For 16 crystals that contain cadmium, the table gives the density of states near the Fermi level and Fermi velocity as calculated with LDA in GPAW. The mean atomic mass follows from the formula alone and was not calculated.

```
crystal	DOS within 0.2 eV of the Fermi level (states/eV per atom)	mean atomic mass (u)	mean Fermi velocity (×10⁵ m/s)
CdAg3 (Cu3Au type)	0.26	109.00	12.78
CdPt (P4/mmm)	0.26	153.75	10.44
CdPbPF (P-6m2)	0.28	92.40	6.51
MgZnCd2 (Heusler)	0.30	78.63	13.98
LiCd (Fd-3m)	0.31	59.67	10.62
CdSiN2 (P-6m2)	0.39	42.13	4.46
Mg3Cd (Cu3Au type)	0.40	46.33	10.59
CdSiSb2 (P3m1)	0.42	96.00	4.32
CdTe (rock salt)	0.44	120.00	6.25
ScAlCdPt (F-43m)	0.44	94.86	4.85
HgCdTe2 (P4/mmm)	0.46	142.05	7.18
YCdPb (half-Heusler)	0.63	136.17	5.28
MnCdTe2 (P-3m1)	0.71	105.64	3.62
LuCd (CsCl type)	0.83	143.69	4.25
ScCd (CsCl type)	1.08	78.68	3.20
LaCd (CsCl type)	1.26	125.66	3.56
```

Where the density of states near the Fermi level is higher, the Fermi velocity is usually lower. One exception is HgCdTe2 compared with CdSiN2: a higher density of states near the Fermi level (0.46 states/eV per atom against 0.39 states/eV per atom), but a higher Fermi velocity (7.18 ×10⁵ m/s against 4.46 ×10⁵ m/s). Of all entries, MgZnCd2 has the highest Fermi velocity (13.98 ×10⁵ m/s) and ScCd the lowest Fermi velocity (3.20 ×10⁵ m/s).